### Calculated effective electron mass, mean nearest-neighbour distance and effective hole mass of crystals that contain germanium

For 9 crystals that contain germanium, the effective electron mass, mean nearest-neighbour distance and effective hole mass come from calculations with r2SCAN in the unnamed code. The table collects them.

| crystal | structure | electron mass (mₑ) | mean nearest-neighbour distance (Å) | hole mass (mₑ) |
|---|---|---|---|---|
| Al2Ga2GeSb2Te | C2 | 0.16 | 2.54 | 0.24 |
| GeSn4Te5 | I4 | 0.19 | 2.97 | 0.12 |
| Cu2GeTeS2 | Imm2 | 0.26 | 2.32 | 0.24 |
| MgGeAsN | P3m1 | 0.31 | 2.05 | 0.23 |
| Si7GeC8 | R3m | 0.50 | 1.89 | 0.59 |
| MgGeS3 | R-3 | 0.53 | 2.42 | 0.69 |
| Ti2Pt2SiGe | R3m | 0.57 | 2.54 | 0.65 |
| MgGeO2 | P2_1/m | 0.82 | 1.91 | 1.09 |
| ZrHfSiGeO8 | I-4 | 2.35 | 1.78 | 1.52 |

The effective electron mass ranges from 0.16 mₑ for Al2Ga2GeSb2Te to 2.35 mₑ for ZrHfSiGeO8. In general, a larger effective hole mass goes with a larger effective electron mass. Compare Al2Ga2GeSb2Te with MgGeAsN. The effective hole mass is 0.24 mₑ for Al2Ga2GeSb2Te and 0.23 mₑ for MgGeAsN. The effective electron mass is 0.16 mₑ for Al2Ga2GeSb2Te and 0.31 mₑ for MgGeAsN, so it is smaller for the crystal with the larger effective hole mass.